We calculated the degree of spin polarisation near the Fermi level, formation energy and mean nearest-neighbour distance of 10 crystals of space group P-6m2. The method was PBEsol, and the runs were done in Quantum ESPRESSO. The mean atomic mass is not a calculated result. It follows directly from the formula.

```
crystal  mean atomic mass (u)  degree of spin polarisation (%)  formation energy (eV/atom)  mean nearest-neighbour distance (Å)
FeCo2Pd                    70                               70                      0.1223                                 2.49
Co3Pd                      71                               68                      0.0861                                 2.46
FeCo2Pt                    92                               67                      0.0683                                 2.48
FeCo2Ni                    58                               61                      0.0411                                 2.45
Sc2V                       47                               44                      0.2578                                 2.80
Fe2AsBr                    67                               38                      0.0973                                 2.41
Nb4CrN5                    49                               27                     -1.1673                                 2.17
ZrTiN2                     42                               18                     -1.8330                                 2.17
Fe5Ni                      56                                8                      0.0369                                 2.38
TiTaCN                     64                                1                     -0.8606                                 2.18
```

The mean nearest-neighbour distance and the degree of spin polarisation near the Fermi level tend to move together. A larger mean nearest-neighbour distance usually comes with a higher degree of spin polarisation near the Fermi level. There can be exceptions. Compare Sc2V with Co3Pd. The mean nearest-neighbour distance is 2.80 Å for Sc2V and 2.46 Å for Co3Pd. The degree of spin polarisation near the Fermi level is 44 % for Sc2V and 68 % for Co3Pd. So here the trend breaks, since the degree of spin polarisation near the Fermi level of Sc2V is lower. One more exception involves Fe5Ni and Nb4CrN5. On mean nearest-neighbour distance, Fe5Ni is ahead with the larger value: 2.38 Å against 2.17 Å. On degree of spin polarisation near the Fermi level, though, Fe5Ni comes out lower: 8 % against 27 %. 4 of the crystals contain cobalt. Their average degree of spin polarisation near the Fermi level comes to 66 %. The other crystals average 23 %.